**Tabulated minimum direct gaps for crystals that contain oxygen**

In the table that follows, 10 crystals that contain oxygen are listed together with their minimum direct gaps, as calculated with LDA in CP2K 2026.2. The structures used here had previously been relaxed with PBEsol. It should be borne in mind that the mean atomic mass is determined by the chemical formula alone and was not calculated.

| crystal | structure | mean atomic mass (u) | minimum direct gap (eV) |
|---|---|---|---|
| LaYO3 | P3m1 | 55.2 | 3.91 |
| La2Zr2O7 | Fd-3m | 52.0 | 3.85 |
| La2YAlO6 | P4/mmm | 49.0 | 1.59 |
| Sc3InO6 | Pc | 34.6 | 3.70 |
| LaB2ClO4 | P-1 | 32.5 | 4.98 |
| Zn2SiO4 | spinel | 31.8 | 2.55 |
| Zn2Al3GaO8 | Cm | 29.2 | 2.28 |
| KTi2AlO6 | Amm2 | 25.8 | 3.05 |
| Sc2Si2O7 | C2/m | 23.5 | 4.49 |
| MgZnAl4O8 | F-43m | 23.3 | 4.39 |

Within this set of crystals, the mean atomic mass shows no evident dependence on the minimum direct gap. At one end of the range lies LaB2ClO4, with a minimum direct gap of 4.98 eV, and at the other end lies La2YAlO6, with a minimum direct gap of 1.59 eV.